All values in the table were calculated with SevenNet-l3i5 using SevenNet 0.13.0. They cover the surface energy and mean nearest-neighbour distance of 10 films that contain gold.

| crystal | crystal structure | film | surface energy (J/m²) | mean nearest-neighbour distance (Å) |
|---|---|---|---|---|
| InAuAsCl(100) | Pmn2_1 | 8.1 Å | 0.045 | 2.5232 |
| AuSn(10-10) | NiAs type | 7.5 Å | 0.324 | 2.8340 |
| AuPdSn2(10-10) | P-3m1 | 14.7 Å | 0.478 | 2.7550 |
| CuAuSn2(001) | Pnnm | 6.4 Å | 0.559 | 2.7045 |
| ZnAu(11-20) | NiAs type | 8.1 Å | 0.580 | 2.6511 |
| AuBiO3(010) | Ama2 | 6.6 Å | 0.585 | 2.0507 |
| Ga2InAu2(0001) | P6_3/mmc | 6.4 Å | 0.595 | 2.6536 |
| BeAu(001) | P2_13 | 9.3 Å | 0.830 | 2.2897 |
| Au3Pt(010) | C2/m | 5.7 Å | 1.289 | 2.7106 |
| Hf2Au(001) | I4/mmm | 5.8 Å | 1.929 | 2.9164 |

Sorting by mean nearest-neighbour distance leaves the surface energy without a recognizable pattern.